A table of formation energies for crystals that contain niobium

This table summarizes formation energies of 11 crystals that contain niobium, as computed at the PBEsol level with Quantum ESPRESSO. Mean atomic mass is derived from composition, not from the calculations.

```
crystal            mean atomic mass (u)  formation energy (eV/atom)
ZrNb7N8 (Pmmm)                    53.35                      -1.300
Nb3Si (Pm-3n)                     76.70                      -0.420
SrNbO3 (P4/mbm)                   45.70                      -2.956
NbIr2RuO8 (Imm2)                  58.87                      -1.392
Ti3TaNb2C6 (P2/m)                 48.54                      -0.831
Ti3NbO8 (Immm)                    30.37                      -3.013
TaNb7 (I4/mmm)                   103.91                      -0.005
Zr2HfNbN4 (P-6m2)                 63.73                      -1.764
TiNbMo2 (Heusler)                 83.17                      -0.097
YNbO4 (C2/c)                      40.97                      -3.276
TaNb2CN2 (P-6m2)                  67.80                      -1.018
```

Where the formation energy is higher, the mean atomic mass is usually higher too. Compared with Zr2HfNbN4, Ti3TaNb2C6 has a higher formation energy (-0.831 eV/atom versus -1.764 eV/atom) and yet a lower mean atomic mass (48.54 u versus 63.73 u).

Among the 4 crystals that contain oxygen, the mean formation energy is -2.659 eV/atom. For all others it is -0.776 eV/atom. Among all entries, TaNb7 has the highest formation energy at -0.005 eV/atom, while YNbO4 has the lowest at -3.276 eV/atom.